We used VASP with revTPSS to calculate the net spin moments per atom of 19 crystals that contain iron. The table shows what came out. We did not relax the structures in this step. They had already been relaxed with PBEsol. We did not need any calculation for the mean atomic mass, because it comes straight from the formula.

```
crystal        structure  mean atomic mass (u)  net moment per atom (μB)
FeNi2Mo             Pmmm                  67.3                      0.00
BaHfFe2O6            R32                  52.4                      0.63
LaFe2PbO6            R32                  55.4                      0.66
BiFeO3               R3m                  62.6                      0.68
MnFeNi3Pd3          P2/m                  75.8                      1.21
MnFe2Ni9            Cmmm                  57.9                      1.25
FeCoAuPd            Pmmm                 104.5                      1.32
Fe2NiPt2            I4mm                 112.1                      1.37
FeCoNiPt            Pmmm                  92.1                      1.41
Fe2Co2Ni2PdPt       Pmmm                  81.1                      1.42
Fe2Pb           P6_3/mmc                 106.3                      1.58
FePd                R-3m                  81.1                      1.59
Fe3NiN             Pm-3m                  48.0                      1.61
FeCo12Ir             R-3                  68.2                      1.67
FeCoNi              I4mm                  57.8                      1.69
Fe3Sn           P6_3/mmc                  71.6                      1.72
Fe2Co2Ni            I4mm                  57.6                      1.88
Fe2CoPt             P4mm                  91.4                      1.93
Fe3Ni               C2/m                  56.6                      2.06
```

- Comparing the net spin moment per atom with the mean atomic mass does not show a clear pattern for these crystals.
- Of all the crystals in the table, Fe3Ni has the largest net spin moment per atom (2.06 μB) and FeNi2Mo the smallest (0.00 μB).
- The net spin moment per atom is almost the same for Fe2Pb (1.58 μB) and Fe3NiN (1.61 μB), while the mean atomic mass differs clearly: 106.3 u against 48.0 u.
- For the 3 crystals in the table that contain oxygen, the mean net spin moment per atom comes to 0.66 μB. For all the others it is 1.48 μB.